## Table of minimum direct gap, density and formation energy: crystals that contain tellurium

Here you will find 8 crystals that contain tellurium together with their minimum direct gap, density and formation energy. Every value comes from an optB88-vdW calculation run in CP2K.

```
crystal	minimum direct gap (eV)	density (g/cm³)	formation energy (eV/atom)
KLaTe2 (R-3m)	1.977	4.6	-1.58
Ca4Te3S (Pm-3m)	1.752	4.0	-1.90
CaYScTe2Se2 (P2/m)	0.646	4.7	-1.73
Sn4PbTe5 (I4/mmm)	0.383	6.3	-0.34
Nb2Pd3Te8 (Pbam)	0.308	6.8	-0.41
Sc2GeTe4 (I-4m2)	0.260	5.4	-0.93
Cd5TeSe4 (I-4m2)	0.260	5.3	-0.60
WTeSe (P-6m2)	0.227	8.9	-0.25
```

The largest minimum direct gap in this set belongs to KLaTe2 (1.977 eV). The smallest belongs to WTeSe (0.227 eV). There is a general trend in the table for the minimum direct gap to be smaller where the density is higher. An example that goes the other way: the density of Sn4PbTe5 (6.3 g/cm³) is higher than that of Cd5TeSe4 (5.3 g/cm³), and still Sn4PbTe5 has a larger minimum direct gap, 0.383 eV compared with 0.260 eV.